For 16 films with (11-20) faces that contain sulfur, the minimum direct gap, ionisation energy and electron affinity were calculated with HSE06, using VASP, and are listed in the table. Structural relaxation was done beforehand, with PBEsol.

```
crystal              crystal structure                    film  minimum direct gap (eV)  ionisation energy (eV)  electron affinity (eV)
Zn7Al7P5S7N2(11-20)                  –  13 Å, N at the surface                     2.76                     5.9                    3.16
MgS2(11-20)                       R-3m                   7.9 Å                     2.40                     5.9                    3.61
SnPbSeS(11-20)                     R3m                  12.6 Å                     1.84                     5.0                    3.32
GaCuTeS(11-20)                     R3m                   4.0 Å                     2.66                     5.9                    3.35
MgCdSeS(11-20)                     R3m                   6.2 Å                     3.23                     6.6                    3.38
SnPbTeS(11-20)                     R3m                   8.6 Å                     1.42                     4.8                    3.47
HgS(11-20)                    wurtzite                   8.3 Å                     1.81                     6.3                    4.46
Cd2TeS(11-20)                     P3m1                   8.7 Å                     2.43                     6.1                    3.64
ScAgS2(11-20)                      R3m                   7.4 Å                     2.78                     6.3                    3.49
Ge2SnS3(11-20)                    P3m1                   3.8 Å                     2.00                     5.3                    3.59
Zn2Hg2SeS3(11-20)                    –  8 Å, Se at the surface                     2.38                     6.3                    3.96
Zn2TeS(11-20)                     P3m1                   8.1 Å                     2.97                     6.0                    3.02
Sc2CS(11-20)                      P3m1                   5.6 Å                     1.69                     3.8                    2.07
ZnBe3Se2S2(11-20)                  R3m                   7.2 Å                     3.96                     6.6                    3.03
ZnHgSeS(11-20)                    P3m1                   4.0 Å                     3.08                     6.5                    3.43
Ge4SnTe2S3(11-20)                  R3m                   6.0 Å                     0.94                     4.8                    4.02
```

Of all entries, Ge4SnTe2S3(11-20) shows the smallest minimum direct gap, 0.94 eV, while ZnBe3Se2S2(11-20) shows the largest, 3.96 eV. As a rule, the ionisation energy is higher where the minimum direct gap is larger, though the trend is not strict. One exception is Zn7Al7P5S7N2(11-20). Its minimum direct gap of 2.76 eV is larger than the 1.81 eV of HgS(11-20), but its ionisation energy, 5.9 eV, is lower than that of HgS(11-20), 6.3 eV. A similar minimum direct gap does not mean a similar ionisation energy. For SnPbSeS(11-20) and HgS(11-20), the minimum direct gap is 1.84 eV and 1.81 eV, while the ionisation energy is 5.0 eV and 6.3 eV.